Computed defect formation energy, outward shift of the neighbours and maximum shift of a host atom for point defects in crystals that contain titanium

For 9 point defects in crystals that contain titanium, the table gives the defect formation energy, outward shift of the neighbours and maximum shift of a host atom, all calculated in VASP at the r2SCAN+D3(BJ) level.

```
crystal     crystal structure                                              defect  defect formation energy (eV)  mean outward shift of neighbours (Å)  max. shift of a host atom (Å)
TiSnTe2S2                P3m1          S vacancy (next to 3 Ti), cell of 23 atoms                           3.5                                  0.41                           0.42
HfTiSe4                 P-3m1                        Hf vacancy, cell of 23 atoms                           7.8                                  0.00                           0.03
TiMoSeS3                 P3m1                 Se-on-Mo antisite, cell of 24 atoms                           5.8                                  0.10                           0.14
Hf2TiSe6                 C2/m                 Ti-on-Hf antisite, cell of 27 atoms                           0.8                                 -0.07                           0.07
Hf4TiSe10               P-3m1          Se vacancy (site 1 of 5), cell of 44 atoms                           4.2                                  0.30                           0.33
HfTiTe2Se2               P3m1  Ti-on-Te antisite (next to 3 Ti), cell of 24 atoms                           3.3                                  0.05                           0.16
TiNbS4                  P-6m2                        Nb vacancy, cell of 23 atoms                           6.2                                  0.07                           0.09
Ti2SnS6                 P-31m                         S vacancy, cell of 26 atoms                           1.3                                  0.18                           0.43
Hf3TiS8                  P2/m           S vacancy (site 2 of 3), cell of 23 atoms                           3.2                                  0.36                           0.38
```

The largest maximum shift of a host atom in the table belongs to the S vacancy in Ti2SnS6, at 0.43 Å, and the smallest maximum shift of a host atom belongs to the Hf vacancy in HfTiSe4, at 0.03 Å. There is a general tendency here: the maximum shift of a host atom is mostly larger where the outward shift of the neighbours is larger. The S vacancy in Hf3TiS8 and the S vacancy in Ti2SnS6 go against the trend. With 0.36 Å against 0.18 Å, the S vacancy in Hf3TiS8 has the larger outward shift of the neighbours, yet its maximum shift of a host atom of 0.38 Å is smaller than the 0.43 Å of the S vacancy in Ti2SnS6. On average, the maximum shift of a host atom is 0.15 Å for the 5 crystals that contain selenium and 0.33 Å for the rest.

The defect energies are for neutral defects, with atoms taken from or given to the pure elements.